For 6 crystals of space group P31m that contain bismuth, the lattice parameter a and density were calculated with PET-OMat-S in UPET and are given in the table. The mean atomic mass is not a result of the calculations but follows from the formula.

```
crystal         a (Å)  mean atomic mass (u)  density (g/cm³)
Ca3Zn6BiAs3P2  7.3129                 67.21            5.112
Ga3InBi2N6     5.8747                 68.83            7.450
Ca3Zn6Bi2As3P  7.4895                 79.08            5.640
Cd2BiAsSe6     6.6910                 98.25            6.014
Cd2BiAsTe6     7.1460                127.43            6.486
PtBi2          6.7195                204.35           12.406
```

Ca3Zn6Bi2As3P has the largest lattice parameter a in the set, 7.4895 Å, while Ga3InBi2N6 has the smallest lattice parameter a, 5.8747 Å. A higher density mostly goes with a smaller lattice parameter a in this table. Compared with Ca3Zn6BiAs3P2, Ca3Zn6Bi2As3P goes against the tendency. Its density is higher (5.640 g/cm³ against 5.112 g/cm³), but its lattice parameter a is larger (7.4895 Å against 7.3129 Å).